Here we look at 9 crystals of space group P-62m that contain nitrogen. For each one, the table gives the formation energy, mean nearest-neighbour distance, bulk modulus and Young's modulus as calculated with PET-OMAD-S using UPET.

<table>
<tr><th>crystal</th><th>formation energy (eV/atom)</th><th>mean nearest-neighbour distance (Å)</th><th>bulk modulus (GPa)</th><th>Young's modulus (GPa)</th></tr>
<tr><td>Ta2WN3</td><td>−1.10</td><td>2.05</td><td>317.3</td><td>438</td></tr>
<tr><td>TaV5N6</td><td>−1.29</td><td>2.04</td><td>313.3</td><td>478</td></tr>
<tr><td>NbVN2</td><td>−1.33</td><td>2.13</td><td>304.7</td><td>497</td></tr>
<tr><td>TaNb3V2N6</td><td>−1.33</td><td>2.14</td><td>304.4</td><td>500</td></tr>
<tr><td>TaNb5N6</td><td>−1.33</td><td>2.19</td><td>297.5</td><td>436</td></tr>
<tr><td>NbAlWN3</td><td>−0.88</td><td>1.96</td><td>289.0</td><td>368</td></tr>
<tr><td>ZrHf2Ta3N6</td><td>−1.62</td><td>2.20</td><td>273.6</td><td>382</td></tr>
<tr><td>ZrTa2N3</td><td>−1.44</td><td>2.14</td><td>271.6</td><td>407</td></tr>
<tr><td>Zr2HfTa3N6</td><td>−1.63</td><td>2.20</td><td>271.3</td><td>383</td></tr>
</table>

One trend stands out: when the formation energy is higher, the mean nearest-neighbour distance is in most cases smaller. Not every pair follows it. Compare TaNb5N6 and ZrTa2N3: the formation energy of TaNb5N6 is −1.33 eV/atom, that of ZrTa2N3 is −1.44 eV/atom, but for the mean nearest-neighbour distance we find 2.19 Å for TaNb5N6 and 2.14 Å for ZrTa2N3, so the mean nearest-neighbour distance of TaNb5N6 is larger.